**Crystals that contain nitrogen: mean nearest-neighbour distance, density of states near the Fermi level and density**

This page lists the mean nearest-neighbour distance, density of states near the Fermi level and density of 13 crystals that contain nitrogen. I calculated all values with PBE+D3(BJ) in CP2K.

```
crystal     structure  mean nearest-neighbour distance (Å)  DOS within 0.2 eV of the Fermi level (states/eV per atom)  density (g/cm³)
SnPbNCl           R3m                                2.657                                                      0.184             7.09
In4Sb3N          P3m1                                2.597                                                      0.223             5.76
AlIn3Sb3N        Pmm2                                2.562                                                      0.204             5.57
Zn3SbN          Pm-3m                                2.306                                                      0.241             7.13
ZnAgN        P6_3/mmc                                2.245                                                      0.114             7.70
CuAgN        P6_3/mmc                                2.196                                                      0.633             8.02
AlIn3As2N2         Pm                                2.195                                                      0.133             5.94
Sn2BrNF4         Pmmm                                2.186                                                      0.737             3.81
AlGaBiN          Pmm2                                2.166                                                      0.353             6.76
ZnSe3N           C2/m                                2.046                                                      0.241             5.33
AlPN2           P-4m2                                1.910                                                      0.213             3.29
InBAsN            R3m                                1.842                                                      0.036             5.91
Ag2HN             R3m                                1.658                                                      0.183             7.29
```

Density of states near the Fermi level ranges from 0.036 states/eV per atom for InBAsN up to 0.737 states/eV per atom for Sn2BrNF4. In this set, density of states near the Fermi level and density do not seem to be related in any clear way.

These calculations say nothing about whether every crystal listed here can actually be made, and some are known only on paper.